## Nickel vacancies: defect formation energy and maximum shift of a host atom

The table lists the defect formation energy and maximum shift of a host atom of 16 nickel vacancies, calculated with PET-OMat-S in UPET 0.3.1.

<table>
<tr><th>crystal</th><th>crystal structure</th><th>defect</th><th>defect formation energy (eV)</th><th>max. shift of a host atom (Å)</th></tr>
<tr><td>NiS</td><td>NiAs type</td><td>Ni vacancy, cell of 35 atoms</td><td>-0.537</td><td>0.2</td></tr>
<tr><td>NiTe</td><td>NiAs type</td><td>Ni vacancy, cell of 31 atoms</td><td>0.033</td><td>0.1</td></tr>
<tr><td>Al5Ni2</td><td>P6_3/mmc</td><td>Ni vacancy (9-fold site), cell of 27 atoms</td><td>0.437</td><td>0.2</td></tr>
<tr><td>LuNiSb</td><td>half-Heusler</td><td>Ni vacancy, cell of 23 atoms</td><td>0.800</td><td>0.1</td></tr>
<tr><td>Al5Ni4Cu</td><td>P4/m</td><td>Ni vacancy, cell of 29 atoms</td><td>1.040</td><td>0.1</td></tr>
<tr><td>Al4Ni2AgRu</td><td>R-3m</td><td>Ni vacancy, cell of 31 atoms</td><td>1.328</td><td>0.2</td></tr>
<tr><td>LaNiSi</td><td>I4_1md</td><td>Ni vacancy, cell of 29 atoms</td><td>1.394</td><td>0.1</td></tr>
<tr><td>Cs2Ni3Se4</td><td>Fmmm</td><td>Ni vacancy (site 2 of 2), cell of 35 atoms</td><td>1.405</td><td>0.2</td></tr>
<tr><td>Ni6SiGe</td><td>P4/mmm</td><td>Ni vacancy (next to 8 Ni and 4 Si), cell of 31 atoms</td><td>1.464</td><td>0.1</td></tr>
<tr><td>FeNi3</td><td>I4/mmm</td><td>Ni vacancy (site 1 of 2), cell of 31 atoms</td><td>1.527</td><td>0.1</td></tr>
<tr><td>CoNi3</td><td>Cmmm</td><td>Ni vacancy (next to 2 Co and 10 Ni), cell of 31 atoms</td><td>1.544</td><td>0.0</td></tr>
<tr><td>HfNiGe</td><td>half-Heusler</td><td>Ni vacancy, cell of 23 atoms</td><td>1.695</td><td>0.2</td></tr>
<tr><td>AlCoNi</td><td>P3m1</td><td>Ni vacancy, cell of 26 atoms</td><td>1.737</td><td>0.1</td></tr>
<tr><td>Hf2NiPtGe2</td><td>P-4m2</td><td>Ni vacancy, cell of 23 atoms</td><td>1.868</td><td>0.2</td></tr>
<tr><td>Ti2Ni</td><td>antifluorite</td><td>Ni vacancy, cell of 23 atoms</td><td>1.962</td><td>0.1</td></tr>
<tr><td>V13Ni3</td><td>P4/mmm</td><td>Ni vacancy (site 1 of 3), cell of 31 atoms</td><td>2.586</td><td>0.1</td></tr>
</table>

The defect formation energy peaks at 2.586 eV for the Ni vacancy in V13Ni3 and bottoms out at -0.537 eV for the Ni vacancy in NiS. Knowing the defect formation energy tells us little about the maximum shift of a host atom here. The defect formation energy barely separates the Ni vacancy in LaNiSi (1.394 eV) from the Ni vacancy in Cs2Ni3Se4 (1.405 eV), while the maximum shift of a host atom does: 0.1 Å against 0.2 Å.

We treat the defects as neutral and take the pure elements as the source and sink of exchanged atoms.